For this exercise, 6 point defects in crystals that contain indium were calculated with PBEsol in the unnamed plane-wave code, and the table gives their maximum atomic spin moment, change in volume per atom and maximum gap near the Fermi level.

| crystal | crystal structure | defect | max. spin moment of an atom (μB) | change in volume (%) | max. gap near the Fermi level (eV) |
|---|---|---|---|---|---|
| GaInO3 | C2/m | 12.5% Zn | 0.2 | 0.6 | 1.5 |
| In2Si2O7 | C2/m | Ge-doped, cell of 33 atoms | 0.2 | -1.0 | 2.0 |
| Mg2InSbN4 | Pmn2_1 | Ag-doped, cell of 64 atoms | 0.2 | 0.6 | 0.4 |
| Y2ScInN4 | Cm | 25% Ba | 0.3 | 6.7 | 0.9 |
| InPS4 | C2 | 5% As, +0.75% biaxial strain in the (100) plane | 0.3 | 0.3 | 1.2 |
| In2O3 | R-3c | 25% Li | 0.4 | -3.4 | 2.0 |

Crystals with a larger maximum gap near the Fermi level mostly have a smaller change in volume per atom. Check GaInO3 with 12.5% Zn and InPS4 with 5% As for yourself. GaInO3 with 12.5% Zn has the larger maximum gap near the Fermi level (1.5 eV, against 1.2 eV for InPS4 with 5% As), yet its change in volume per atom (0.6 %) is larger than that of InPS4 with 5% As (0.3 %). A mean change in volume per atom of -1.3 % is found for the 3 crystals that contain oxygen, and one of 2.5 % for the rest. The change in volume per atom ranges from -3.4 % for In2O3 with 25% Li up to 6.7 % for Y2ScInN4 with 25% Ba.